Below are 9 crystals that contain aluminium with their density and mean nearest-neighbour distance. I computed every value in UPET at the PET-OMAD-S level.

```
crystal	density (g/cm³)	mean nearest-neighbour distance (Å)
ZnAl (WC type)	4.90	2.81
AlGa2In2Sb5 (C222_1)	5.38	2.69
AlIn7As8 (Pmm2)	5.39	2.59
Al2W5Mo (P-4m2)	14.64	2.54
AlGa2As2P (P3m1)	4.39	2.41
AlGa2Bi2N5 (I-4m2)	7.61	2.04
Al4PN3 (P-43m)	2.97	1.99
AlGa5In2N8 (P3m1)	6.07	1.96
ScAl2N3 (Cm)	3.35	1.92
```

Knowing the density of a crystal in this table tells little about its mean nearest-neighbour distance. The mean nearest-neighbour distance is largest for ZnAl, at 2.81 Å, and smallest for ScAl2N3, at 1.92 Å.